This table gives band gap, mean nearest-neighbour distance and effective hole mass for 6 crystals that contain strontium. Calculations done in ABINIT at the AM05 level. Mean atomic mass is not a calculated result. It follows from the formula.

| crystal | structure | mean atomic mass (u) | band gap (eV) | mean nearest-neighbour distance (Å) | hole mass (mₑ) |
|---|---|---|---|---|---|
| SrS | rock salt | 59.8 | 2.40 | 2.9976 | 0.5 |
| SrCaO2 | R-3m | 39.9 | 3.34 | 2.4571 | 0.8 |
| SrO | rock salt | 51.8 | 3.27 | 2.5683 | 0.8 |
| Sr2SeS | P4/mmm | 71.6 | 2.25 | 3.0566 | 0.5 |
| SrMgO2 | P4/mmm | 36.0 | 1.89 | 2.3939 | 1.0 |
| SrSe | rock salt | 83.3 | 2.13 | 3.1123 | 0.4 |

Ranking by mean atomic mass matches ranking by mean nearest-neighbour distance for every crystal. SrSe has the largest mean nearest-neighbour distance in the table, 3.1123 Å. SrMgO2 has the smallest, 2.3939 Å. Down the group, mean nearest-neighbour distance goes up every step: SrO 2.5683 Å, SrS 2.9976 Å, SrSe 3.1123 Å.